# Films that contain germanium: minimum direct gap, electron affinity and ionisation energy

Calculations with HSE06 in VASP provided the minimum direct gap, electron affinity and ionisation energy of 16 films that contain germanium, which are summarized in the table below. Structural relaxation had been done separately, with PBEsol, prior to the calculations reported here.

| crystal | crystal structure | film | minimum direct gap (eV) | electron affinity (eV) | ionisation energy (eV) |
|---|---|---|---|---|---|
| Si5Ge(100) | Imm2 | 3.9 Å, H-capped | 2.919 | 2.64 | 5.56 |
| Si2Ge3Sn(100) | I-4m2 | 6.1 Å, H-capped | 1.748 | 3.12 | 4.87 |
| ZrGeO4(001) | I4_1/a | 5.3 Å | 5.606 | 3.19 | 8.58 |
| Si3Ge(11-20) | R3m | 7.8 Å, H-capped | 1.866 | 3.23 | 5.10 |
| SiGeN2O(001) | P2_1 | 9.6 Å | 4.427 | 3.24 | 7.40 |
| SiGe2H(001) | – | 10 Å, H-capped, H at the surface | 1.651 | 3.31 | 4.96 |
| Ge4SnTe2S3(11-20) | R3m | 4.0 Å | 1.645 | 3.66 | 5.30 |
| ZrPtGe(110) | half-Heusler | 10.8 Å | 0.554 | 3.73 | 4.17 |
| Sc2GeTe3Se(100) | Imm2 | 8.6 Å | 1.037 | 3.84 | 4.83 |
| Ge3SnTe4(010) | Cm | 4.2 Å | 0.888 | 3.86 | 4.66 |
| Ge2SnSe3(11-20) | P3m1 | 6.0 Å | 1.073 | 4.02 | 4.75 |
| Ge4SnTe4S(11-20) | R3m | 6.3 Å | 0.876 | 4.16 | 4.92 |
| SiGeO4(001) | P-42_1m | 11.2 Å | 2.765 | 4.97 | 7.73 |
| Ge3Sn3Se4O8(001) | – | 8 Å, Se at the surface | 1.044 | 5.14 | 5.90 |
| Ge3N4(0001) | P6_3/m | 4.6 Å | 1.474 | 5.37 | 6.80 |
| GeSnO4(100) | Cmmm | 12.9 Å | 2.311 | 6.87 | 9.10 |

The minimum direct gap and the ionisation energy tend to rise together: a larger minimum direct gap usually comes with a higher ionisation energy. Not every pair follows the rule. For Si2Ge3Sn(100) the minimum direct gap is 1.748 eV and for Ge3Sn3Se4O8(001) it is 1.044 eV, yet the ionisation energy of Si2Ge3Sn(100) (4.87 eV) is lower than that of Ge3Sn3Se4O8(001) (5.90 eV). The same kind of deviation is seen between Si3Ge(11-20) and Ge3N4(0001). The minimum direct gap of Si3Ge(11-20) is larger than that of Ge3N4(0001) (1.866 eV and 1.474 eV), and yet the ionisation energy of Si3Ge(11-20) is lower, at 5.10 eV against 6.80 eV. The minimum direct gap ranges from 0.554 eV for ZrPtGe(110) to 5.606 eV for ZrGeO4(001). The 5 crystals that contain oxygen have a mean minimum direct gap of 3.231 eV, the others one of 1.430 eV.